Minimum optical phonon frequency, maximum zone-centre phonon frequency without LO shift, band gap and volume per atom for crystals that contain lutetium

These are my PBE results from VASP for 9 crystals that contain lutetium, listing the minimum optical phonon frequency, maximum zone-centre phonon frequency without LO shift, band gap and volume per atom of each.

```
crystal        structure  min. optical phonon at Γ (cm⁻¹)  max. phonon at Γ, no LO shift (cm⁻¹)  band gap (eV)  volume per atom (Å³)
LuAl2BiO6         P4/mmm                           -252.7                                   777          2.790                10.428
LuYO3                R32                            125.1                                   577          4.291                14.398
LaLuO3            P2_1/m                             78.2                                   540          4.000                14.602
LuInCu2          Heusler                            108.4                                   153          0.000                17.754
LuNiSb      half-Heusler                            153.0                                   183          0.185                20.631
LuY2Ni3Sb3          P3m1                             75.8                                   206          0.249                21.144
Li2LuMg          Heusler                            154.4                                   320          0.000                21.877
LuNiBi      half-Heusler                            124.4                                   169          0.000                22.046
LuAlAu      half-Heusler                            124.1                                   194          0.000                23.071
```

Crystals with a larger volume per atom mostly have a smaller band gap, though not in every case. I'd point to LuY2Ni3Sb3 and LuInCu2 as one exception. The volume per atom is 21.144 Å³ for LuY2Ni3Sb3 and 17.754 Å³ for LuInCu2, while the band gap is 0.249 eV for LuY2Ni3Sb3 and 0.000 eV for LuInCu2, so the band gap of LuY2Ni3Sb3 is larger despite its larger volume per atom.

Because PBE usually overestimates volumes slightly, the densities here are likely a little low. Some frequencies in the table are negative. This is the usual way of writing imaginary frequencies, and their presence means the structure is not stable as given.